Calculations with HSE06, run in VASP, supply the band gaps of the 20 crystals of four elements in the table. The crystal structures rest on a relaxation with PBE, carried out before the present calculations. Unlike the other columns, the mean atomic mass needs no calculation, since the formula fixes it.

| crystal | mean atomic mass (u) | band gap (eV) |
|---|---|---|
| Al4InBN6 (P3m1) | 26.5 | 2.4 |
| Li2NbCo3O8 (R-3m) | 29.4 | 3.6 |
| Ga2B3SbN6 (P3m1) | 31.5 | 0.0 |
| Al3Ga3PN5 (P3m1) | 32.6 | 0.0 |
| YSc6InN8 (Cmmm) | 36.6 | 1.5 |
| TaNbV2O10 (Pm) | 38.3 | 3.1 |
| LuSc2AlO6 (R3) | 38.8 | 6.3 |
| HfTi2GeO8 (Imm2) | 39.6 | 3.1 |
| Li2NbBiO6 (R3) | 41.2 | 2.6 |
| LiLaRu2O6 (P4/mmm) | 44.4 | 0.0 |
| ScTa2AlO8 (Imm2) | 46.8 | 4.3 |
| SrTi2PbO6 (I4mm) | 48.7 | 3.3 |
| Ti2SnPbO6 (R-3) | 51.8 | 3.1 |
| BaTi2PbO6 (P4mm) | 53.6 | 3.1 |
| BaTiH2Se2 (Pmm2) | 57.5 | 1.2 |
| BaGaSnH (P3m1) | 81.7 | 0.7 |
| SnPbBi2O6 (R-3) | 84.0 | 2.8 |
| Cs2Sn2Br3Cl3 (P-4m2) | 84.9 | 1.5 |
| Al2GaInSb4 (Pmm2) | 90.7 | 1.0 |
| NaHf2CuSe5 (Cmcm) | 93.2 | 1.3 |

In this set, the band gap does not follow the mean atomic mass in any recognizable way. Of the crystals in the table, 4 contain gallium. Their mean band gap is 0.4 eV, against 2.7 eV for the remainder. For TaNbV2O10 the mean atomic mass is 38.3 u and for LuSc2AlO6 it is 38.8 u, almost the same, but the band gap reaches 3.1 eV and 6.3 eV respectively.